**Computed density of states near the Fermi level, outward shift of the neighbours and maximum shift of a host atom of selected point defects in crystals that contain arsenic**

Calculations with PBEsol in VASP 6.6.1 supplied the density of states near the Fermi level, outward shift of the neighbours and maximum shift of a host atom shown below for 17 point defects in crystals that contain arsenic.

```
crystal	crystal structure	defect	DOS within 0.4 eV of the Fermi level (states/eV per atom)	mean outward shift of neighbours (Å)	max. shift of a host atom (Å)
Al2Ga3Sb4As	R3m	Sb-on-Ga antisite (site 3 of 3), cell of 30 atoms	0.169	0.256	0.3
AlGa3AsN3	P3m1	Ga vacancy (next to 4 N), cell of 31 atoms	0.097	0.140	0.6
CuAsS	Pnma	Cu-on-S antisite, cell of 24 atoms	0.174	0.140	0.3
NiAs	NiAs type	As-on-Ni antisite, cell of 32 atoms	0.530	0.108	0.1
Re3As2S3	P-62m	As-on-Re antisite, cell of 24 atoms	0.567	0.092	0.2
LiMnAs	P4/nmm	Li-on-As antisite, cell of 24 atoms	0.544	0.087	0.2
SnAs	rock salt	Sn vacancy, cell of 31 atoms	0.405	0.053	0.1
MoAsP	Cm	Mo-on-As antisite (6-fold site), cell of 36 atoms	0.434	0.000	0.1
BaFe2As2	I4/mmm	Ba vacancy, cell of 24 atoms	0.975	-0.020	0.1
Cu6AsP	P4/mmm	Cu vacancy (next to 8 Cu and 4 P), cell of 31 atoms	0.316	-0.055	0.1
Cu4SbAs	P4mm	Cu vacancy (next to 2 As, 8 Cu and 2 Sb), cell of 23 atoms	0.345	-0.079	0.6
Al2Ga2AsN3	Pm	N vacancy (site 1 of 3), cell of 31 atoms	0.120	-0.099	1.4
AlGaAsN	R3m	N vacancy, cell of 27 atoms	0.155	-0.159	1.6
Ga2InSbAs2	P3m1	Sb vacancy, cell of 23 atoms	0.118	-0.192	0.4
BaNiRuAs2	I-4m2	Ru vacancy, cell of 24 atoms	0.663	-0.238	0.2
Ga2SbAs	R3m	Sb vacancy (site 1 of 2), cell of 31 atoms	0.140	-0.262	0.5
Al3In3As2N4	P3m1	Al vacancy (site 3 of 3), cell of 35 atoms	0.113	-0.373	0.4
```

There is a general tendency for the maximum shift of a host atom to be smaller in crystals with a higher density of states near the Fermi level. Compared with the Sn vacancy in SnAs, the As-on-Re antisite in Re3As2S3 has the higher density of states near the Fermi level (0.567 states/eV per atom against 0.405 states/eV per atom) and yet the larger maximum shift of a host atom (0.2 Å against 0.1 Å). Among the entries, 6 crystals contain gallium. Their mean density of states near the Fermi level is 0.133 states/eV per atom, while that of the others is 0.461 states/eV per atom. The density of states near the Fermi level is highest for the Ba vacancy in BaFe2As2 and lowest for the Ga vacancy in AlGa3AsN3, the two values being 0.975 states/eV per atom and 0.097 states/eV per atom. Close agreement in density of states near the Fermi level between the N vacancy in Al2Ga2AsN3 and the Sb vacancy in Ga2InSbAs2 (0.120 states/eV per atom against 0.118 states/eV per atom) is not matched in maximum shift of a host atom, where the values are 1.4 Å and 0.4 Å.